# Calculated minimum direct gap and mean nearest-neighbour distance of films that contain aluminium

For each of 10 films that contain aluminium, the minimum direct gap and mean nearest-neighbour distance were calculated with PBE using Quantum ESPRESSO and are given in the table below.

```json
[
  {"crystal": "LiAlO2(11-20)", "crystal structure": "R-3m", "film": "4.2 Å", "minimum direct gap (eV)": 2.49, "mean nearest-neighbour distance (Å)": 1.87},
  {"crystal": "AlGaO3(0001)", "crystal structure": "R-3", "film": "17.9 Å", "minimum direct gap (eV)": 3.61, "mean nearest-neighbour distance (Å)": 1.88},
  {"crystal": "Sc2Al5N7(11-20)", "crystal structure": "–", "film": "11 Å, Sc at the surface", "minimum direct gap (eV)": 2.03, "mean nearest-neighbour distance (Å)": 1.92},
  {"crystal": "Al5In2N7(11-20)", "crystal structure": "–", "film": "11 Å, In at the surface", "minimum direct gap (eV)": 1.34, "mean nearest-neighbour distance (Å)": 1.93},
  {"crystal": "Y2Al2SO5(11-20)", "crystal structure": "–", "film": "11 Å, S at the surface", "minimum direct gap (eV)": 3.35, "mean nearest-neighbour distance (Å)": 2.00},
  {"crystal": "YSc2AlN4(110)", "crystal structure": "–", "film": "10 Å, Al at the surface", "minimum direct gap (eV)": 0.47, "mean nearest-neighbour distance (Å)": 2.13},
  {"crystal": "Al2Ga3P5(11-20)", "crystal structure": "R3m", "film": "3.9 Å", "minimum direct gap (eV)": 2.14, "mean nearest-neighbour distance (Å)": 2.30},
  {"crystal": "AlInCu2Se4(11-20)", "crystal structure": "P-3m1", "film": "7.9 Å", "minimum direct gap (eV)": 1.61, "mean nearest-neighbour distance (Å)": 2.38},
  {"crystal": "Al3As2P(010)", "crystal structure": "Imm2", "film": "6.0 Å", "minimum direct gap (eV)": 0.55, "mean nearest-neighbour distance (Å)": 2.42},
  {"crystal": "ScAlAs2(11-20)", "crystal structure": "R-3m", "film": "7.6 Å", "minimum direct gap (eV)": 0.26, "mean nearest-neighbour distance (Å)": 2.52}
]
```

Crystals with a larger mean nearest-neighbour distance mostly have a smaller minimum direct gap. Compare Al2Ga3P5(11-20) and Al5In2N7(11-20). The mean nearest-neighbour distance is 2.30 Å for Al2Ga3P5(11-20) and 1.93 Å for Al5In2N7(11-20), and the minimum direct gap is 2.14 eV for Al2Ga3P5(11-20) and 1.34 eV for Al5In2N7(11-20). The crystal with the larger mean nearest-neighbour distance thus has the larger minimum direct gap, against the tendency. The comparison of Y2Al2SO5(11-20) with Sc2Al5N7(11-20) gives another exception. The values of mean nearest-neighbour distance are 2.00 Å for Y2Al2SO5(11-20) and 1.92 Å for Sc2Al5N7(11-20), and those of minimum direct gap are 3.35 eV and 2.03 eV. The mean nearest-neighbour distance of Y2Al2SO5(11-20) is thus larger, while its minimum direct gap is larger. Averaged over the 3 crystals that contain oxygen, the minimum direct gap is 3.15 eV. Over the remaining crystals it is 1.20 eV.